### Crystals that contain aluminium: Fermi velocity and density of states near the Fermi level

Using GPAW with SCAN, the Fermi velocity and density of states near the Fermi level of 11 crystals that contain aluminium were calculated, and they are listed in the following table. All structures used here had first been relaxed with PBEsol. The column for mean atomic mass follows from the formula of each crystal and does not depend on the calculations.

```
crystal,structure,mean Fermi velocity (×10⁵ m/s),mean atomic mass (u),DOS within 0.2 eV of the Fermi level (states/eV per atom)
AlIrMo2,P4/mmm,3.061,102.8,0.52
TiAl2,fluorite,4.508,33.9,0.61
AlWN2,P-3m1,7.602,59.7,0.22
Al3Ag,I4/mmm,13.589,47.2,0.33
Al3Ni,I4/mmm,6.870,34.9,0.49
AlPd,CsCl type,10.382,66.7,0.30
AlCuAg,half-Heusler,11.942,66.1,0.37
MnAlFePt,F-43m,1.760,83.2,0.56
AlWMo,I4mm,3.765,102.3,0.74
Al2Cu,antifluorite,11.973,39.2,0.27
Al3Ag,Cu3Au type,12.969,47.2,0.35
```

The density of states near the Fermi level ranges from 0.22 states/eV per atom for AlWN2 to 0.74 states/eV per atom for AlWMo. The density of states near the Fermi level and the Fermi velocity tend to move in opposite directions: a higher density of states near the Fermi level usually goes with a lower Fermi velocity. An exception is Al3Ag (Cu3Au type), whose density of states near the Fermi level of 0.35 states/eV per atom is higher than that of AlWN2 (0.22 states/eV per atom), while its Fermi velocity, 12.969 ×10⁵ m/s, is higher than that of AlWN2, 7.602 ×10⁵ m/s.